Density, mean nearest-neighbour distance and minimum direct gap of crystals of space group Cm

Calculations with PBEsol in VASP give the density, mean nearest-neighbour distance and minimum direct gap of the 8 crystals of space group Cm listed here. These calculations say nothing about whether each crystal can be made, and some of the crystals exist only on paper.

| crystal | density (g/cm³) | mean nearest-neighbour distance (Å) | minimum direct gap (eV) |
|---|---|---|---|
| Al2GaB3N6 | 4.043 | 1.67 | 4.1 |
| Y3AlSi6N8O6 | 4.085 | 1.76 | 2.8 |
| Y2HfGeO7 | 5.473 | 1.91 | 4.4 |
| Ba3TiAl2O8 | 5.275 | 1.97 | 2.3 |
| HfGeSn2N4 | 7.473 | 1.98 | 1.6 |
| AlGa2In2P5 | 4.134 | 2.39 | 1.4 |
| YAl2Ga2InAs6 | 4.643 | 2.49 | 0.6 |
| SbAsTe2S | 5.960 | 2.72 | 0.4 |

The minimum direct gap ranges from 0.4 eV for SbAsTe2S to 4.4 eV for Y2HfGeO7. Crystals with a larger mean nearest-neighbour distance tend to have a smaller minimum direct gap. One counterexample is Y2HfGeO7, whose mean nearest-neighbour distance of 1.91 Å is larger than that of Al2GaB3N6 (1.67 Å), although its minimum direct gap, 4.4 eV, is larger than the 4.1 eV of Al2GaB3N6. Grouping the table shows a mean minimum direct gap of 3.2 eV among the 3 crystals that contain oxygen and of 1.6 eV among the remainder.